**Table of formation energy and volume per atom for crystals of space group Cmcm**

The values in the table are computed ones: the formation energy and volume per atom of 15 crystals of space group Cmcm, from PBE runs in VASP. We list the mean atomic mass as well, but it is fixed by the formula and not computed in these runs.

```
crystal      formation energy (eV/atom)  volume per atom (Å³)  mean atomic mass (u)
Rb2NiBi2                          −0.21                  37.2                129.52
Dy2CdFe2Sn3                       −0.24                  22.3                113.15
SrIn4Ni                           −0.31                  24.2                100.93
LiDy3Cr2Co                         0.24                  21.6                 93.91
Tb2Zn3Fe2Sb                       −0.26                  19.1                 93.43
DyFe6Sn6                          −0.11                  17.5                 93.06
ErV6Sn6                           −0.22                  18.6                 91.17
Lu3Ni2Si3                         −0.85                  17.2                 90.82
HoMn2AsC                          −0.51                  13.9                 72.35
TbMn2Al2Ga                        −0.24                  17.3                 65.42
RbSmMnS3                          −1.69                  27.8                 64.49
TmFe2SiC                          −0.55                  12.9                 64.14
KTaO3                             −2.49                  20.6                 53.61
Co8GeP5                           −0.42                  11.5                 49.93
MnCr3Ni2B4                        −0.37                   8.8                 37.16
```

- Crystals with a higher formation energy tend to have a higher mean atomic mass as well, though this is not a strict rule.
- An example that breaks the trend is ErV6Sn6, which has a higher formation energy than SrIn4Ni (−0.22 eV/atom and −0.31 eV/atom) but a mean atomic mass that is lower (91.17 u and 100.93 u).
- MnCr3Ni2B4 and Lu3Ni2Si3 do not follow the tendency either. With −0.37 eV/atom for MnCr3Ni2B4 and −0.85 eV/atom for Lu3Ni2Si3, the formation energy is higher for MnCr3Ni2B4, while the mean atomic mass is lower for MnCr3Ni2B4, at 37.16 u against 90.82 u.
- The formation energy spans the range from −2.49 eV/atom for KTaO3 to 0.24 eV/atom for LiDy3Cr2Co.
- The 3 crystals that contain dysprosium have a mean formation energy of −0.04 eV/atom, the others one of −0.68 eV/atom.

Not all of these crystals need be possible to make. Calculations like these cannot settle that, and some of the structures exist only on paper.